**Work function and surface energy of films with (11-20) faces**

For 14 films with (11-20) faces we have calculated the work function and surface energy with PBEsol, using GPAW, and the results are collected in the following table.

```json
[
  {"crystal": "MoB2(11-20)", "crystal structure": "R-3m", "film": "9.0 Å", "work function (eV)": 4.95, "surface energy (J/m²)": 3.40},
  {"crystal": "TiAs(11-20)", "crystal structure": "NiAs type", "film": "3.6 Å", "work function (eV)": 4.81, "surface energy (J/m²)": 1.10},
  {"crystal": "CoPd(11-20)", "crystal structure": "WC type", "film": "4.0 Å", "work function (eV)": 4.78, "surface energy (J/m²)": 2.20},
  {"crystal": "ZnCoAsBr(11-20)", "crystal structure": "R3m", "film": "5.3 Å", "work function (eV)": 4.77, "surface energy (J/m²)": 0.38},
  {"crystal": "PdPtTe2(11-20)", "crystal structure": "P-3m1", "film": "8.4 Å", "work function (eV)": 4.75, "surface energy (J/m²)": 0.58},
  {"crystal": "Hf2NiPtGe2(11-20)", "crystal structure": "R3m", "film": "6.3 Å", "work function (eV)": 4.31, "surface energy (J/m²)": 2.24},
  {"crystal": "InBiSbAs(11-20)", "crystal structure": "R3m", "film": "4.1 Å", "work function (eV)": 4.24, "surface energy (J/m²)": 0.30},
  {"crystal": "TaSnS2(11-20)", "crystal structure": "P6_3/mmc", "film": "6.6 Å", "work function (eV)": 4.23, "surface energy (J/m²)": 1.20},
  {"crystal": "TaNb3N4(11-20)", "crystal structure": "P-6m2", "film": "4.4 Å", "work function (eV)": 4.09, "surface energy (J/m²)": 2.86},
  {"crystal": "ZrMoP2(11-20)", "crystal structure": "P-6m2", "film": "8.2 Å", "work function (eV)": 3.94, "surface energy (J/m²)": 2.30},
  {"crystal": "Mg4InSb(11-20)", "crystal structure": "R-3m", "film": "9.5 Å", "work function (eV)": 3.64, "surface energy (J/m²)": 0.60},
  {"crystal": "LuB2(11-20)", "crystal structure": "P6/mmm", "film": "6.4 Å", "work function (eV)": 3.59, "surface energy (J/m²)": 2.87},
  {"crystal": "MnZnO2(11-20)", "crystal structure": "P-6m2", "film": "7.1 Å", "work function (eV)": 3.45, "surface energy (J/m²)": 0.87},
  {"crystal": "BaAlSi(11-20)", "crystal structure": "P-6m2", "film": "4.3 Å", "work function (eV)": 3.10, "surface energy (J/m²)": 0.90}
]
```

In this table, the surface energy and the work function show no clear relation to each other. In the table, MoB2(11-20) has the largest work function and BaAlSi(11-20) the smallest, with values of 4.95 eV and 3.10 eV respectively. The 3 crystals that contain arsenic have a mean work function of 4.61 eV, while the remaining ones average 4.08 eV.